Table of minimum direct gap and density for crystals of three elements

The values below are calculated, not measured. They give the minimum direct gap and density of 9 crystals of three elements, from LAK runs in VASP. The mean atomic mass needs no calculation. The formula fixes it.

```
crystal   structure  mean atomic mass (u)  minimum direct gap (eV)  density (g/cm³)
AlAuTe2       I-42d                119.79                      0.6              6.3
ScGaN2         R-3m                 35.67                      3.5              5.6
KHBr2        I4/mcm                 49.98                      5.3              3.1
Ga5As4P       I-4m2                 67.93                      1.3              4.8
BaTiO3         Amm2                 46.64                      3.1              5.7
BaPbO3       I4/mcm                 78.51                      0.2              8.0
ZnSiN2         P3m1                 30.37                      1.4              4.7
Al5As2P3      I-4m2                 37.77                      2.4              2.9
Tl3BrCl2      P-6m2                127.32                      2.8              5.9
```

The density is highest for BaPbO3 (8.0 g/cm³) and lowest for Al5As2P3 (2.9 g/cm³). The table shows a trend. When the mean atomic mass is higher, the density is mostly higher too. Among the departures from this tendency is KHBr2. Its mean atomic mass of 49.98 u exceeds the 35.67 u of ScGaN2, whereas its density (3.1 g/cm³) is lower than the 5.6 g/cm³ found for ScGaN2. Why is KHBr2 less dense than ScGaN2 when its atoms are heavier? Each atom takes up more room, 26.924 Å³ against 10.650 Å³. Density is mean atomic mass over volume per atom. The larger volume wins.